### Summary of maximum shift of a host atom and outward shift of the neighbours for point defects in crystals that contain carbon

The following table gives maximum shift of a host atom and outward shift of the neighbours for 15 point defects in crystals that contain carbon. These are calculated values, obtained with UPET at the PET-MAD-S 1.6 level.

| crystal | crystal structure | defect | max. shift of a host atom (Å) | mean outward shift of neighbours (Å) |
|---|---|---|---|---|
| SiC | P6_3mc | Si vacancy (site 3 of 3), cell of 47 atoms | 0.24 | 0.217 |
| TaSiC2 | R3m | Ta vacancy, cell of 27 atoms | 0.14 | 0.080 |
| LaYNi2C4 | Pmm2 | La-on-Y antisite, cell of 32 atoms | 0.13 | 0.080 |
| Si2GeC | P6_3mc | Si vacancy (3-fold site), cell of 31 atoms | 1.98 | 0.075 |
| Zr3CN2 | P-3m1 | C vacancy, cell of 23 atoms | 0.07 | 0.066 |
| CaPbB4C4 | I422 | Pb-on-Ca antisite, cell of 40 atoms | 0.10 | 0.062 |
| Hf3NbC4 | R-3m | Hf vacancy (site 2 of 2), cell of 31 atoms | 0.08 | 0.058 |
| Ti5CN4 | R-3m | N vacancy (site 2 of 2), cell of 39 atoms | 0.05 | 0.050 |
| Si5GeSnC5 | Cm | Si vacancy (site 5 of 5), cell of 35 atoms | 1.85 | 0.035 |
| ZrHf4C5 | R-3m | Zr-on-Hf antisite (site 2 of 2), cell of 30 atoms | 0.01 | 0.013 |
| TaNbC2 | R-3m | Ta-on-Nb antisite, cell of 28 atoms | 0.03 | -0.025 |
| LiB2C4 | Amm2 | B-on-Li antisite, cell of 28 atoms | 0.29 | -0.066 |
| SnGeSiC | P6_3mc | Si-on-Sn antisite, cell of 32 atoms | 0.20 | -0.203 |
| Si5C | Imm2 | C-on-Si antisite (next to 2 C), cell of 30 atoms | 0.29 | -0.269 |
| Si7C | P-4m2 | Si vacancy (site 2 of 4), cell of 31 atoms | 0.33 | -0.300 |

- The outward shift of the neighbours shows no clear dependence on the maximum shift of a host atom in these results.
- For the 3 entries that contain germanium, the mean maximum shift of a host atom is 1.34 Å. The remaining entries have a mean of 0.15 Å.
- For maximum shift of a host atom, the extremes are the Si vacancy in Si2GeC at 1.98 Å and the Zr-on-Hf antisite in ZrHf4C5 at 0.01 Å, the former being the largest and the latter the smallest in the table.